Crystals that contain bromine: calculated mean nearest-neighbour distance and maximum zone-centre phonon frequency without LO shift

The table below lists the mean nearest-neighbour distance and maximum zone-centre phonon frequency without LO shift of 14 crystals that contain bromine, which I calculated with PBE+D3(BJ) in VASP 6.6.1.

| crystal | structure | mean nearest-neighbour distance (Å) | max. phonon at Γ, no LO shift (cm⁻¹) |
|---|---|---|---|
| Br2Cl3F3 | Cm | 2.09 | 527.82 |
| CuBr | I4_1/amd | 2.26 | 315.63 |
| Zn2AsBr | P3m1 | 2.44 | 257.55 |
| GdBrO | P4/nmm | 2.57 | 497.65 |
| MgHgBr4 | P-4m2 | 2.59 | 327.19 |
| Mg2Br3Cl | P2/m | 2.60 | 321.55 |
| ZnSnBr6 | R3 | 2.63 | 216.30 |
| Cd2AsBr | P3m1 | 2.64 | 197.34 |
| HfCdBr6 | R3 | 2.64 | 196.08 |
| ScAuBr4 | C2/m | 2.68 | 261.95 |
| Mg2IBr3 | P3m1 | 2.72 | 322.49 |
| LiSbBr4 | R-3m | 2.83 | 232.51 |
| HgBr2 | R-3m | 2.84 | 136.20 |
| K3BrCl2 | P-3m1 | 3.26 | 129.60 |

The data show an inverse link between mean nearest-neighbour distance and maximum zone-centre phonon frequency without LO shift, although some crystals may not follow it. An example against the trend: Mg2IBr3 has a larger mean nearest-neighbour distance than Zn2AsBr, 2.72 Å compared with 2.44 Å, and still a higher maximum zone-centre phonon frequency without LO shift, 322.49 cm⁻¹ compared with 257.55 cm⁻¹. GdBrO and MgHgBr4 have nearly the same mean nearest-neighbour distance (2.57 Å and 2.59 Å) but clearly different maximum zone-centre phonon frequencies without LO shift (497.65 cm⁻¹ and 327.19 cm⁻¹).